The values in the table below are the change in volume per atom and distance to the site's neighbours of 13 cadmium-doped crystals, calculated with PBEsol using the unnamed plane-wave code.

| crystal | crystal structure | defect | change in volume (%) | mean distance to neighbours (Å) |
|---|---|---|---|---|
| ZnAg2SiO4 | Pc | Cd-doped, cell of 32 atoms | 2.084 | 2.158 |
| Si | diamond | Cd-doped, cell of 54 atoms | 0.790 | 2.501 |
| Ag | fcc | Cd-doped, cell of 27 atoms | 0.558 | 2.881 |
| ZnGeO3 | R3c | Cd-doped, cell of 40 atoms | 1.284 | 2.105 |
| YScN2 | C2/m | Cd-doped, cell of 32 atoms | −0.531 | 2.454 |
| GaCuSe2 | I-42d | Cd-doped, cell of 40 atoms | 2.675 | 2.613 |
| Ge | P6_3/mmc | Cd-doped, cell of 72 atoms | 0.087 | 2.536 |
| ZnAl4Ni | I422 | Cd-doped, cell of 24 atoms | 2.704 | 2.633 |
| ScGaCu2O4 | P-3m1 | Cd-doped, cell of 32 atoms | 3.461 | 2.234 |
| PdPtSi2 | P2_1/m | Cd-doped, −3% biaxial strain in the (010) plane, cell of 32 atoms | 1.399 | 2.697 |
| GaInCuAgSe4 | I-4 | Cd-doped, cell of 32 atoms | 3.037 | 2.631 |
| Ga6P5N | Cm | Cd-doped, cell of 36 atoms | 1.056 | 2.309 |
| ZnCu2GeS4 | I-42m | Cd-doped, cell of 40 atoms | 1.285 | 2.504 |

As far as this table goes, the change in volume per atom shows no clear dependence on the distance to the site's neighbours.